## Calculated electron affinity, band gap and ionisation energy of sheets that contain selenium

The table lists 12 sheets that contain selenium with their electron affinity, band gap and ionisation energy. All values were calculated with HSE06 in VASP. Before these calculations, all structures had been relaxed with PBE.

```json
[
  {"crystal": "TiSeS", "electron affinity (eV)": 5.464, "band gap (eV)": 1.136, "ionisation energy (eV)": 6.60},
  {"crystal": "Bi3Sb3Se5S4", "electron affinity (eV)": 4.934, "band gap (eV)": 1.154, "ionisation energy (eV)": 6.09},
  {"crystal": "GeBiSbSe4", "electron affinity (eV)": 4.676, "band gap (eV)": 1.222, "ionisation energy (eV)": 5.90},
  {"crystal": "Hf2Se3S", "electron affinity (eV)": 4.853, "band gap (eV)": 1.387, "ionisation energy (eV)": 6.24},
  {"crystal": "SnSe2", "electron affinity (eV)": 5.180, "band gap (eV)": 1.417, "ionisation energy (eV)": 6.60},
  {"crystal": "Hf3Se5S", "electron affinity (eV)": 4.786, "band gap (eV)": 1.429, "ionisation energy (eV)": 6.21},
  {"crystal": "TiSe2", "electron affinity (eV)": 5.301, "band gap (eV)": 1.478, "ionisation energy (eV)": 6.78},
  {"crystal": "ZrHf2Se3S3", "electron affinity (eV)": 4.856, "band gap (eV)": 1.490, "ionisation energy (eV)": 6.35},
  {"crystal": "GeSe2", "electron affinity (eV)": 4.100, "band gap (eV)": 1.540, "ionisation energy (eV)": 5.64},
  {"crystal": "Ga2In2Te2SeS", "electron affinity (eV)": 4.045, "band gap (eV)": 2.002, "ionisation energy (eV)": 6.05},
  {"crystal": "Al2SeS", "electron affinity (eV)": 3.765, "band gap (eV)": 2.826, "ionisation energy (eV)": 6.59},
  {"crystal": "SiSe2", "electron affinity (eV)": 2.945, "band gap (eV)": 3.696, "ionisation energy (eV)": 6.64}
]
```

In most cases, a crystal with a larger electron affinity has a smaller band gap. This is a tendency, not a law. GeBiSbSe4 and TiSe2 are a counterexample. With 5.301 eV against 4.676 eV, TiSe2 has the larger electron affinity. But its band gap is larger: 1.478 eV, against 1.222 eV for GeBiSbSe4. A further case does not fit either. For ZrHf2Se3S3 the electron affinity is 4.856 eV, and for Hf3Se5S it is 4.786 eV. The electron affinity of ZrHf2Se3S3 is therefore larger. Its band gap, however, is larger: 1.490 eV for ZrHf2Se3S3 and 1.429 eV for Hf3Se5S. The electron affinity is largest for TiSeS (5.464 eV) and smallest for SiSe2 (2.945 eV).